**Crystals that contain germanium: mean nearest-neighbour distance and phonon-limited resistivity at 300 K**

Calculated values of mean nearest-neighbour distance and phonon-limited resistivity at 300 K for 8 crystals that contain germanium follow. Method: r2SCAN. Program: unnamed code.

```json
[
  {"crystal": "ZrHfSiGe", "structure": "P4/mmm", "mean nearest-neighbour distance (Å)": 2.7027, "resistivity from phonons at 300 K (μΩ cm)": 33.15},
  {"crystal": "Ta2Si3Ge", "structure": "Amm2", "mean nearest-neighbour distance (Å)": 2.6933, "resistivity from phonons at 300 K (μΩ cm)": 10.11},
  {"crystal": "TiGe2", "structure": "P6_222", "mean nearest-neighbour distance (Å)": 2.6702, "resistivity from phonons at 300 K (μΩ cm)": 19.71},
  {"crystal": "TaWSi2Ge2", "structure": "Amm2", "mean nearest-neighbour distance (Å)": 2.6689, "resistivity from phonons at 300 K (μΩ cm)": 13.94},
  {"crystal": "ZrCoGe2", "structure": "P4/nmm", "mean nearest-neighbour distance (Å)": 2.5418, "resistivity from phonons at 300 K (μΩ cm)": 20.45},
  {"crystal": "Ir3Ge", "structure": "I4/mcm", "mean nearest-neighbour distance (Å)": 2.5190, "resistivity from phonons at 300 K (μΩ cm)": 87.18},
  {"crystal": "WMoSiGe", "structure": "P3m1", "mean nearest-neighbour distance (Å)": 2.5155, "resistivity from phonons at 300 K (μΩ cm)": 18.21},
  {"crystal": "NiPtSiGe", "structure": "Pmn2_1", "mean nearest-neighbour distance (Å)": 2.3690, "resistivity from phonons at 300 K (μΩ cm)": 19.03}
]
```

The mean nearest-neighbour distance is largest for ZrHfSiGe and smallest for NiPtSiGe, at 2.7027 Å and 2.3690 Å. No clear link between mean nearest-neighbour distance and phonon-limited resistivity at 300 K appears here.